Computed density of states near the Fermi level and maximum shift of a host atom of selected carbon vacancies

For 20 carbon vacancies, the table reports the density of states near the Fermi level and maximum shift of a host atom, computed at the PBEsol level in VASP.

| crystal | crystal structure | defect | DOS within 0.4 eV of the Fermi level (states/eV per atom) | max. shift of a host atom (Å) |
|---|---|---|---|---|
| ZrHfAl4C5 | R3m | C vacancy (site 5 of 5), cell of 32 atoms | 0.084 | 0.47 |
| Si6GeC5 | Cm | C vacancy (site 1 of 5), cell of 23 atoms | 0.088 | 0.81 |
| ZrHf4C5 | R-3m | C vacancy (site 2 of 3), cell of 29 atoms | 0.156 | 0.10 |
| Hf4TaC5 | I4/m | C vacancy (next to 4 Hf and 2 Ta), cell of 29 atoms | 0.189 | 0.17 |
| Si5Ge2SnC4 | Cm | C vacancy (site 2 of 4), cell of 23 atoms | 0.194 | 0.26 |
| Hf4C3N | R-3m | C vacancy (site 1 of 2), cell of 31 atoms | 0.204 | 0.07 |
| Zr2HfAlC4 | Pmmm | C vacancy (next to 2 Al, 2 Hf and 2 Zr), cell of 31 atoms | 0.239 | 0.22 |
| Hf3MoC4 | R-3m | C vacancy (next to 3 Hf and 3 Mo), cell of 31 atoms | 0.246 | 0.14 |
| MoSi2C3 | P3m1 | C vacancy (site 5 of 6), cell of 47 atoms | 0.261 | 0.28 |
| Hf3CN2 | P2_1/m | C vacancy, cell of 23 atoms | 0.269 | 0.07 |
| Nb2CO | R-3m | C vacancy, cell of 27 atoms | 0.287 | 0.15 |
| TiTa2C3 | I4/mmm | C vacancy (next to 5 Ta and 1 Ti), cell of 29 atoms | 0.306 | 0.09 |
| Ta4NbC5 | R-3m | C vacancy (site 1 of 3), cell of 39 atoms | 0.338 | 0.05 |
| Sc2BC2 | I4/mmm | C vacancy, cell of 24 atoms | 0.386 | 0.21 |
| Sr2Lu2P2C | P-6m2 | C vacancy, −0.75% biaxial strain in the (0001) plane, cell of 27 atoms | 0.396 | 0.12 |
| Zr2CO | R-3m | C vacancy, cell of 27 atoms | 0.401 | 0.06 |
| Nb2CS | P6_3/mmc | C vacancy, cell of 31 atoms | 0.422 | 0.06 |
| Ti3NbAl2C2 | P3m1 | C vacancy (next to 6 Ti), cell of 31 atoms | 0.465 | 0.06 |
| TiNbAlC | P-6m2 | C vacancy, cell of 31 atoms | 0.471 | 0.06 |
| Ti2GaC | P6_3/mmc | C vacancy, cell of 31 atoms | 0.471 | 0.06 |

The density of states near the Fermi level and the maximum shift of a host atom broadly move in opposite directions: where the density of states near the Fermi level is higher, the maximum shift of a host atom is usually smaller. The tendency does not hold for the C vacancy in Sc2BC2 and the C vacancy in Hf4C3N. Although the density of states near the Fermi level of the C vacancy in Sc2BC2 is higher (0.386 states/eV per atom compared with 0.204 states/eV per atom), its maximum shift of a host atom, 0.21 Å, is larger than that of the C vacancy in Hf4C3N, 0.07 Å.